Calculations with r2SCAN in Quantum ESPRESSO were performed for 15 crystals that contain nitrogen, and the resulting effective electron mass and band gap are collected in the table below. Prior to these calculations, all structures were relaxed with PBEsol. It should be noted that the mean atomic mass is taken from the formula rather than from the calculations.

| crystal | structure | mean atomic mass (u) | electron mass (mₑ) | band gap (eV) |
|---|---|---|---|---|
| YAlN2 | P3m1 | 36.0 | 0.256 | 2.19 |
| AlN | wurtzite | 20.5 | 0.294 | 4.67 |
| B4PN3 | P-43m | 14.5 | 0.339 | 1.88 |
| HfZnN2 | I4_1/amd | 68.0 | 0.375 | 1.17 |
| B2PN | P3m1 | 16.7 | 0.404 | 0.51 |
| Si2N2O | Cmc2_1 | 20.0 | 0.443 | 5.45 |
| Sr3NCl3 | Pm-3m | 54.7 | 0.451 | 1.50 |
| RbScH8N4 | P4/n | 13.9 | 0.462 | 3.59 |
| MgMoN2 | P6_3/mmc | 37.1 | 0.586 | 0.85 |
| Y4N3F3 | C2 | 45.5 | 0.602 | 2.04 |
| YSc3Al2N6 | Cm | 30.1 | 0.668 | 2.50 |
| KN3 | P4/mmm | 20.3 | 0.705 | 3.99 |
| Ba2ZnN2 | I4/mmm | 73.6 | 0.769 | 0.65 |
| Ti2N2O | Cmc2_1 | 27.9 | 0.916 | 2.54 |
| YSc3B2N6 | Cm | 27.5 | 1.270 | 2.44 |

- The effective electron mass ranges from 0.256 mₑ for YAlN2 to 1.270 mₑ for YSc3B2N6.
- In this set of crystals, the mean atomic mass shows no clear dependence on the effective electron mass.
- For the 3 crystals that contain scandium, the mean effective electron mass is 0.800 mₑ. For the remaining crystals it is 0.512 mₑ.
- Si2N2O (effective electron mass 0.443 mₑ, mean atomic mass 20.0 u) and Sr3NCl3 (effective electron mass 0.451 mₑ, mean atomic mass 54.7 u) agree closely in the first property but not in the second.